The table lists the electronic permittivity and maximum zone-centre phonon frequency without LO shift of 9 crystals that contain fluorine. All values were calculated with LDA in the unnamed code.

| crystal | structure | electronic relative permittivity | max. phonon at Γ, no LO shift (cm⁻¹) |
|---|---|---|---|
| CaSnF6 | Fm-3m | 2.0 | 636 |
| Cs2HgF4 | I4/mmm | 2.9 | 379 |
| CaF2 | fluorite | 2.4 | 339 |
| CaZrF6 | Fm-3m | 2.0 | 646 |
| H4NF | P6_3mc | 1.8 | 3058 |
| La2I3F3 | Amm2 | 4.5 | 332 |
| CaSiF6 | Fm-3m | 1.9 | 727 |
| CaTiF6 | Fm-3m | 2.2 | 669 |
| CaHfF6 | Fm-3m | 2.0 | 656 |

A higher electronic permittivity tended to go with a lower maximum zone-centre phonon frequency without LO shift in this table. An example that did not follow was CaTiF6 against CaSnF6. The electronic permittivity was 2.2 for CaTiF6 and 2.0 for CaSnF6, yet the maximum zone-centre phonon frequency without LO shift of CaTiF6 (669 cm⁻¹) was higher than that of CaSnF6 (636 cm⁻¹).